## Crystals that contain oxygen: refractive index at 589 nm, median optical transition energy and onset of strong absorption

The refractive index at 589 nm, median optical transition energy and onset of strong absorption of 8 crystals that contain oxygen were calculated with r2SCAN (shifted to the evGW@r2SCAN gap) in VASP 6.6.1 and are gathered in the table that follows. No calculation lies behind the mean atomic mass, which is determined by the composition given in the formula.

```json
[
  {"crystal": "ZrSnPb2O6 (P4/mmm)", "mean atomic mass (u)": 72, "refractive index at 589 nm": 2.5, "median optical transition energy (eV)": 6.773, "onset of absorption above 10 per μm (eV)": 4.15},
  {"crystal": "HfSnPb2O6 (P4/mmm)", "mean atomic mass (u)": 81, "refractive index at 589 nm": 2.4, "median optical transition energy (eV)": 7.041, "onset of absorption above 10 per μm (eV)": 4.20},
  {"crystal": "Li3BiO4 (I-43m)", "mean atomic mass (u)": 37, "refractive index at 589 nm": 1.9, "median optical transition energy (eV)": 10.388, "onset of absorption above 10 per μm (eV)": 4.28},
  {"crystal": "TaAlPb2O6 (P4/mmm)", "mean atomic mass (u)": 72, "refractive index at 589 nm": 2.3, "median optical transition energy (eV)": 8.155, "onset of absorption above 10 per μm (eV)": 5.09},
  {"crystal": "Ba2HfTiO6 (P4/mmm)", "mean atomic mass (u)": 60, "refractive index at 589 nm": 2.1, "median optical transition energy (eV)": 10.350, "onset of absorption above 10 per μm (eV)": 5.17},
  {"crystal": "Ba2HfTiO6 (Fm-3m)", "mean atomic mass (u)": 60, "refractive index at 589 nm": 2.1, "median optical transition energy (eV)": 10.345, "onset of absorption above 10 per μm (eV)": 5.22},
  {"crystal": "Li3NbO4 (I-43m)", "mean atomic mass (u)": 22, "refractive index at 589 nm": 1.9, "median optical transition energy (eV)": 11.888, "onset of absorption above 10 per μm (eV)": 7.40},
  {"crystal": "CaWO4 (I4_1/a)", "mean atomic mass (u)": 48, "refractive index at 589 nm": 1.9, "median optical transition energy (eV)": 11.737, "onset of absorption above 10 per μm (eV)": 7.47}
]
```

Separating out the 3 crystals that contain lead gives a mean refractive index at 589 nm of 2.4 for that group and 2.0 for the remainder. The median optical transition energy and the refractive index at 589 nm largely move against each other, and a lower refractive index at 589 nm is found mostly among the crystals whose median optical transition energy is higher.